**Computed density, bulk modulus, volume per atom and minimum optical phonon frequency of crystals of four elements**

The table lists the density, bulk modulus, volume per atom and minimum optical phonon frequency of 8 crystals of four elements, calculated with rVV10 in the unnamed plane-wave code.

| crystal | density (g/cm³) | bulk modulus (GPa) | volume per atom (Å³) | min. optical phonon at Γ (cm⁻¹) |
|---|---|---|---|---|
| CrMo3Se4S4 (P3m1) | 5.57 | 53.1 | 19.5 | 18.0 |
| ScGeSb3S7 (P3m1) | 4.12 | 40.9 | 23.7 | 10.8 |
| PbAs2Te2S2 (R-3m) | 5.95 | 40.3 | 27.0 | 30.6 |
| TiSnSe2S2 (P3m1) | 4.61 | 37.1 | 23.3 | 25.2 |
| GeBiSbTe4 (R-3m) | 6.52 | 35.5 | 33.2 | -25.1 |
| Bi5SbTe7Se2 (P3m1) | 7.15 | 35.5 | 34.3 | 15.3 |
| ZrTiP2Cl2 (Pm) | 3.34 | 32.9 | 22.6 | 102.7 |
| MnCoBr2Cl2 (C2/m) | 3.96 | 24.0 | 24.1 | 67.8 |

Values of the density lie between 3.34 g/cm³, for ZrTiP2Cl2, and 7.15 g/cm³, for Bi5SbTe7Se2. Crystals with a larger volume per atom tend to have a higher density as well.

Compared with CrMo3Se4S4, MnCoBr2Cl2 has a larger volume per atom (24.1 Å³ against 19.5 Å³) but a lower density (3.96 g/cm³ against 5.57 g/cm³), contrary to the trend. Dividing the mean atomic mass by the volume per atom yields the density. Masses in u and volumes in Å³ give g/cm³ after multiplication by 1.6605. Crystals that contain tellurium, 3 in number, have a mean density of 6.54 g/cm³, whereas the others have one of 4.32 g/cm³. Any negative frequency in the phonon table corresponds to an imaginary mode. Such a mode means that the structure is not stable as given.